### Calculated volume per atom and density of crystals of space group P-4m2

We compute the volume per atom and density of 12 crystals of space group P-4m2 with PET-OMat-S+D3(BJ), using UPET 0.3.1, and collect the results in the table below. Unlike the other columns, the mean atomic mass is not a calculated result. It follows from the formula alone.

| crystal | mean atomic mass (u) | volume per atom (Å³) | density (g/cm³) |
|---|---|---|---|
| TiSiC2 | 25 | 11.67 | 3.557 |
| GaInP2 | 62 | 22.78 | 4.493 |
| LiAlI4 | 90 | 33.06 | 4.533 |
| MgHgS2 | 72 | 23.97 | 5.005 |
| ScNbO4 | 34 | 10.74 | 5.203 |
| GaInAs2 | 84 | 25.70 | 5.401 |
| ZnBeTe2 | 82 | 24.88 | 5.500 |
| GaInSb2 | 107 | 31.85 | 5.580 |
| LaNbO4 | 49 | 12.63 | 6.479 |
| GaInN2 | 53 | 13.52 | 6.527 |
| Hf4Si2GeSnO16 | 51 | 11.63 | 7.240 |
| Hg2TeS | 140 | 30.40 | 7.660 |

A higher mean atomic mass mostly goes with a larger volume per atom in this set. The trend does not hold for Hg2TeS and LiAlI4. Although the mean atomic mass of Hg2TeS is higher (140 u against 90 u), its volume per atom is smaller (30.40 Å³ against 33.06 Å³). The 3 crystals that contain oxygen have a mean volume per atom of 11.67 Å³, and the remaining ones a mean volume per atom of 24.20 Å³. The volume per atom ranges from 10.74 Å³ for ScNbO4 to 33.06 Å³ for LiAlI4.